### Calculated Fermi velocity and density of states near the Fermi level for crystals of two elements

We calculated the Fermi velocity and density of states near the Fermi level of 20 crystals of two elements with PBEsol, using FLEUR MaX-R8.1, and collected the results in the table below. All calculations used structures previously relaxed with LDA. The mean atomic mass was not a result of the calculations but followed from the chemical formula.

| crystal | structure | mean Fermi velocity (×10⁵ m/s) | mean atomic mass (u) | DOS within 0.2 eV of the Fermi level (states/eV per atom) |
|---|---|---|---|---|
| NbGe | rock salt | 4.98 | 82.77 | 0.712 |
| ZrGe | rock salt | 4.77 | 81.93 | 0.244 |
| TiN | rock salt | 7.47 | 30.94 | 0.393 |
| FeO | zinc blende | 1.77 | 35.92 | 0.960 |
| PdGe | NiAs type | 7.23 | 89.53 | 0.500 |
| WN | WC type | 7.36 | 98.92 | 0.485 |
| FeO | rock salt | 3.23 | 35.92 | 0.700 |
| ZnPd | R-3m | 8.13 | 85.90 | 0.368 |
| FeAs | zinc blende | 3.58 | 65.38 | 0.794 |
| Ti2Ag | I4/mmm | 3.24 | 67.87 | 0.760 |
| ZnAg3 | R-3m | 11.96 | 97.25 | 0.251 |
| MgAg | CsCl type | 13.36 | 66.09 | 0.266 |
| ZnAu3 | R-3m | 10.37 | 164.07 | 0.285 |
| SiGe2 | I4/mmm | 12.24 | 57.78 | 0.457 |
| TiMo | Cmme | 3.04 | 71.91 | 1.356 |
| FeP | zinc blende | 4.02 | 43.41 | 0.664 |
| NiRu | R-3m | 3.82 | 79.88 | 1.265 |
| MnFe2 | CdI2 type | 3.06 | 55.54 | 1.559 |
| AlRu | CsCl type | 5.74 | 64.03 | 0.766 |
| CoAg | WC type | 2.94 | 83.40 | 1.153 |

The density of states near the Fermi level ranged from 0.244 states/eV per atom for ZrGe to 1.559 states/eV per atom for MnFe2. In general, a higher density of states near the Fermi level went together with a lower Fermi velocity, although not in every case. One deviation concerned SiGe2 and ZrGe. Although SiGe2 had the higher density of states near the Fermi level, with 0.457 states/eV per atom against 0.244 states/eV per atom, its Fermi velocity (12.24 ×10⁵ m/s) was higher than that of ZrGe (4.77 ×10⁵ m/s). A further exception was found for NiRu and FeO (rock salt): NiRu had the higher density of states near the Fermi level (1.265 states/eV per atom against 0.700 states/eV per atom), yet its Fermi velocity of 3.82 ×10⁵ m/s was higher than the 3.23 ×10⁵ m/s of FeO (rock salt).